**Density of states near the Fermi level, distance to the site's neighbours and change in volume per atom for a set of indium-doped crystals**

Each row of the table below is one of 13 indium-doped crystals. The columns give the density of states near the Fermi level, distance to the site's neighbours and change in volume per atom, which we calculated with PBEsol in the unnamed plane-wave code.

| crystal | crystal structure | defect | DOS within 0.4 eV of the Fermi level (states/eV per atom) | mean distance to neighbours (Å) | change in volume (%) |
|---|---|---|---|---|---|
| Ag5HgSn2 | Pm | In-doped, cell of 32 atoms | 0.25 | 2.98 | -0.377 |
| CdSe | rock salt | In-doped, cell of 54 atoms | 0.20 | 2.78 | 0.281 |
| Na3Sn | I4/mmm | In-doped, cell of 32 atoms | 0.40 | 3.43 | 0.577 |
| TiAg | P4/nmm | In-doped, cell of 32 atoms | 0.61 | 2.92 | 0.790 |
| Pt7Ir | Cmmm | In-doped, cell of 32 atoms | 1.36 | 2.79 | 0.957 |
| Al5Mo | P6_322 | In-doped, cell of 36 atoms | 0.20 | 2.83 | 1.284 |
| AlAu4 | R-3m | In-doped, cell of 35 atoms | 0.31 | 2.90 | 1.293 |
| Ti3WSi8 | Amm2 | In-doped, cell of 36 atoms | 0.39 | 2.63 | 1.642 |
| HfTiGa4 | I-4m2 | In-doped, cell of 24 atoms | 0.37 | 2.87 | 1.814 |
| MoP | WC type | In-doped, cell of 36 atoms | 0.39 | 2.58 | 2.021 |
| MnCo2Si | Heusler | In-doped, cell of 32 atoms | 0.40 | 2.53 | 2.228 |
| Co | fcc | In-doped, cell of 27 atoms | 1.07 | 2.56 | 2.817 |
| PdSe2 | Pa-3 | In-doped, cell of 24 atoms | 0.56 | 2.78 | 3.541 |

Of all the crystals, In-doped Na3Sn had the largest distance to the site's neighbours (3.43 Å), while In-doped MnCo2Si had the smallest (2.53 Å). As a rule, a larger distance to the site's neighbours went along with a smaller change in volume per atom in this table. The rule was a tendency, and it had exceptions.

The trend did not hold for every pair. In-doped AlAu4 had the larger distance to the site's neighbours (2.90 Å against 2.78 Å), yet its change in volume per atom (1.293 %) was larger than that of In-doped CdSe (0.281 %). A second case that broke the pattern involved In-doped PdSe2 and In-doped MoP. For In-doped PdSe2 we obtained a distance to the site's neighbours of 2.78 Å and a change in volume per atom of 3.541 %, and for In-doped MoP a distance to the site's neighbours of 2.58 Å and a change in volume per atom of 2.021 %. So In-doped PdSe2 had the larger distance to the site's neighbours, but its change in volume per atom was larger. The distance to the site's neighbours alone did not fix the change in volume per atom. For example, In-doped Pt7Ir (2.79 Å) and In-doped PdSe2 (2.78 Å) were very close in distance to the site's neighbours, but their change in volume per atom values, 0.957 % and 3.541 %, were clearly apart.